# Defect formation energy, density of states near the Fermi level, maximum shift of a host atom and outward shift of the neighbours across point defects in crystals that contain germanium

The table below lists the defect formation energy, density of states near the Fermi level, maximum shift of a host atom and outward shift of the neighbours of 10 point defects in crystals that contain germanium, all calculated with PBEsol in Quantum ESPRESSO.

\begin{tabular}{lrrrrrr}
\hline
crystal & crystal structure & defect & defect formation energy (eV) & DOS within 0.4 eV of the Fermi level (states/eV per atom) & max. shift of a host atom (Å) & mean outward shift of neighbours (Å) \\
\hline
SiGe2C & P-4m2 & Si-on-C antisite, cell of 32 atoms & -1.736 & 0.1 & 0.31 & 0.31 \\
Si4GeC3 & Pmm2 & Ge-on-Si antisite (next to 2 C), cell of 32 atoms & 0.480 & 0.1 & 0.31 & 0.07 \\
MoSiGe & I4mm & Ge-on-Si antisite, cell of 27 atoms & 0.529 & 0.2 & 0.02 & 0.02 \\
W3Si4Ge2 & Fmm2 & Ge-on-Si antisite (next to 5 Si and 5 W), cell of 27 atoms & 0.668 & 0.2 & 0.03 & 0.02 \\
Li2AuGe & F-43m & Au-on-Li antisite (next to 4 Ge and 4 Li), cell of 32 atoms & 0.966 & 0.2 & 0.07 & 0.00 \\
W2Ge3 & I4/mmm & Ge-on-W antisite, cell of 25 atoms & 1.984 & 0.5 & 0.12 & 0.06 \\
W2MoSi4Ge2 & Fmm2 & Si vacancy (next to 2 Ge, 3 Mo, 3 Si and 2 W), cell of 26 atoms & 2.704 & 0.4 & 0.14 & 0.00 \\
Pt2SiGe & P4mm & Ge-on-Pt antisite (next to 4 Ge and 2 Si), cell of 32 atoms & 3.507 & 0.3 & 0.11 & 0.04 \\
Ti5Ge3 & P6\_3/mcm & Ge-on-Ti antisite (8-fold site), cell of 32 atoms & 4.070 & 0.7 & 0.10 & 0.03 \\
W2Mo2Si7Ge & Pm & Ge-on-Mo antisite (site 2 of 2), cell of 24 atoms & 5.541 & 0.3 & 0.09 & 0.06 \\
\hline
\end{tabular}

Defect formation energy and density of states near the Fermi level broadly move in the same direction in this set: a higher defect formation energy tends to come with a higher density of states near the Fermi level. Compare the Ge-on-Mo antisite in W2Mo2Si7Ge with the Ge-on-W antisite in W2Ge3. Although the Ge-on-Mo antisite in W2Mo2Si7Ge has the higher defect formation energy, 5.541 eV against 1.984 eV, its density of states near the Fermi level of 0.3 states/eV per atom is lower than that of the Ge-on-W antisite in W2Ge3, 0.5 states/eV per atom. The defect energies are for neutral defects, with atoms taken from or given to the pure elements.